Crystals that contain silicon: maximum zone-centre phonon frequency without LO shift and effective electron mass

Below are maximum zone-centre phonon frequency without LO shift and effective electron mass for 13 crystals that contain silicon. The values come from PBE calculations run in the unnamed plane-wave code.

| crystal | structure | max. phonon at Γ, no LO shift (cm⁻¹) | electron mass (mₑ) |
|---|---|---|---|
| In2Si2O7 | C2/m | 1101.98 | 0.4 |
| ZrSiO4 | P2/c | 890.41 | 1.7 |
| SiPb2N2Cl2 | C2/m | 1043.61 | 0.6 |
| Si9Ge5 | R3m | 482.01 | 0.3 |
| SiGe2SnO8 | Pmmm | 853.78 | 0.2 |
| HfSi5N8 | I-4 | 936.17 | 0.5 |
| Si2GeSn3O12 | P2 | 979.03 | 0.4 |
| SiGeSnN4 | P2_1/m | 938.27 | 0.3 |
| Y2SiGeO7 | Cm | 985.41 | 0.5 |
| SiO2 | Imma | 1213.88 | 0.6 |
| SrCaSi | Pnma | 232.39 | 0.2 |
| ZrSiC2 | P6_3mc | 807.45 | 0.2 |
| SiO2 | C222_1 | 1215.31 | 0.6 |

The maximum zone-centre phonon frequency without LO shift ranges from 232.39 cm⁻¹ for SrCaSi to 1215.31 cm⁻¹ for SiO2 (C222_1). Mostly, the effective electron mass is larger in crystals whose maximum zone-centre phonon frequency without LO shift is higher. In2Si2O7 and ZrSiO4 go against this. In2Si2O7 has the higher maximum zone-centre phonon frequency without LO shift (1101.98 cm⁻¹ against 890.41 cm⁻¹), yet its effective electron mass is smaller: 0.4 mₑ against 1.7 mₑ. Mean maximum zone-centre phonon frequency without LO shift: 1034.26 cm⁻¹ for the 7 crystals that contain oxygen, 739.98 cm⁻¹ for the others.

Such calculations leave open whether all of these crystals can be made. Some of them exist only on paper.